The table below lists the surface energy and maximum atomic spin moment of 9 films with (111) faces, calculated with PBE in VASP 6.6.1.

```
crystal,crystal structure,film,surface energy (J/m²),max. spin moment of an atom (μB)
CeB6(111),Pm-3m,11.9 Å,1.530,0.7
Fe3Ge(111),Cu3Au type,8.4 Å,1.518,2.3
VPt3(111),Cu3Au type,4.5 Å,1.583,0.2
Co3Ag(111),Cu3Au type,8.5 Å,1.344,1.8
Co3W(111),Cu3Au type,4.1 Å,2.486,0.8
MnZn3(111),Cu3Au type,4.4 Å,0.937,3.4
Ni3Pd(111),Cu3Au type,8.4 Å,1.668,0.7
Tb3Al(111),Cu3Au type,5.5 Å,0.901,5.8
Ni3Pt(111),Cu3Au type,10.6 Å,1.749,0.8
```

The maximum atomic spin moment ranges from 0.2 μB for VPt3(111) to 5.8 μB for Tb3Al(111). In this set, a higher surface energy generally comes with a smaller maximum atomic spin moment, although the relation is not strict. The rule does not hold for every pair. Although Co3W(111) has the higher surface energy (2.486 J/m², compared with 1.583 J/m² for VPt3(111)), its maximum atomic spin moment of 0.8 μB is larger than the 0.2 μB of VPt3(111).